# Table of maximum atomic spin moment and maximum gap near the Fermi level for point defects in crystals that contain oxygen

The following 9 point defects in crystals that contain oxygen are shown with maximum atomic spin moment and maximum gap near the Fermi level. The calculations used optB88-vdW and were run in SIESTA 5.4.2.

```
crystal	crystal structure	defect	max. spin moment of an atom (μB)	max. gap near the Fermi level (eV)
BaSrTi2O6	Amm2	4.17% P	0.5	0.9
TlSbO2	P4mm	12.5% Zn, −2.25% biaxial strain in the (001) plane	0.3	1.1
Si3SnO8	Cmmm	Si vacancy (site 1 of 2), cell of 23 atoms	0.6	2.5
HfO2	P2_1/c	6.25% N	0.6	3.2
CaCl2O4	–	Ca vacancy, sheet, cell of 27 atoms	0.1	2.3
Mg7ZnO8	P2/m	14.3% Li	0.2	3.9
Zr3SiO8	Cmmm	Nb-doped, cell of 24 atoms	0.8	1.5
Na2CaOF2	P4/mmm	Na vacancy, cell of 23 atoms	0.3	2.7
Hf2GeSnO6	–	Nb-doped, sheet, cell of 30 atoms	0.6	2.5
```

Sorting these crystals by maximum gap near the Fermi level gives no clear order in maximum atomic spin moment. The maximum gap near the Fermi level is largest for Mg7ZnO8 with 14.3% Li (3.9 eV) and smallest for BaSrTi2O6 with 4.17% P (0.9 eV).